## Surface energy and mean nearest-neighbour distance of films with (001) faces that contain aluminium

Listed below are 16 films with (001) faces that contain aluminium together with their surface energy and mean nearest-neighbour distance. The values come from PET-OMAD-S calculations performed in UPET 0.3.1.

| crystal | crystal structure | film | surface energy (J/m²) | mean nearest-neighbour distance (Å) |
|---|---|---|---|---|
| AlW2(001) | Fmmm | 13.1 Å | 3.897 | 2.6632 |
| AlMoB(001) | Cmcm | 7.7 Å | 2.840 | 2.1254 |
| AlCo(001) | P2_13 | 4.5 Å | 1.978 | 2.2709 |
| ScAlO3(001) | Pnma | 9.9 Å | 1.806 | 1.9157 |
| TiAl4Mo(001) | C2/m | 12.1 Å | 1.762 | 2.6381 |
| AlN(001) | rock salt | 4.0 Å | 1.494 | 2.0209 |
| AlAu2(001) | I4/mmm | 8.8 Å | 1.407 | 2.7012 |
| NbAl12(001) | Im-3 | 3.8 Å | 1.324 | 2.7004 |
| Al12Mo(001) | Im-3 | 11.4 Å | 1.270 | 2.6820 |
| MgAl4(001) | C2/m | 18.7 Å | 1.162 | 2.8474 |
| Sc2AlN3(001) | I4/mmm | 6.5 Å | 1.079 | 2.0457 |
| Al3Ag(001) | C2/m | 14.4 Å | 0.971 | 2.7523 |
| Al5Cd(001) | P2/m | 21.6 Å | 0.930 | 2.8537 |
| AlSiP3(001) | Pnma | 9.1 Å | 0.771 | 2.2397 |
| AlGaS3(001) | C2/m | 6.8 Å | 0.690 | 2.2502 |
| AlAs(001) | rock salt | 13.1 Å | 0.494 | 2.5642 |

The highest surface energy in the table belongs to AlW2(001) (3.897 J/m²), and the lowest to AlAs(001) (0.494 J/m²). No clear relation between the surface energy and the mean nearest-neighbour distance is apparent in this table.